All the values in the table below come from calculations, not measurements: MACE-MPA-0 in MACE was used to work out the formation energy, bulk modulus and Young's modulus of 10 crystals that contain niobium.

```
crystal,formation energy (eV/atom),bulk modulus (GPa),Young's modulus (GPa)
TaNbMoC3 (I4mm),-0.38,348.4,470.76
TaNb2N3 (R32),-1.09,406.5,460.38
Zr2Nb4C3N3 (P3m1),-0.93,297.4,379.98
NbVN2 (Cm),-0.93,315.7,333.05
Ta2Nb4C3N3 (Pm),-0.63,327.8,309.64
HfTa2Nb2N5 (I4mm),-1.16,334.9,299.37
HfNb5N6 (C2/m),-1.12,287.9,259.56
ZrNbNO3 (P2_1),-2.59,176.2,213.37
Ti2Nb5 (C2/m),0.01,136.9,56.61
NbSn3S8 (R-3m),-0.51,40.2,55.68
```

The highest formation energy in this table is that of Ti2Nb5, 0.01 eV/atom, while the lowest is that of ZrNbNO3, -2.59 eV/atom. In this table, the formation energy and the bulk modulus show no clear relation to each other. Among the crystals in the table, 7 contain nitrogen. Their mean formation energy is -1.21 eV/atom, whereas the mean for the others is -0.29 eV/atom.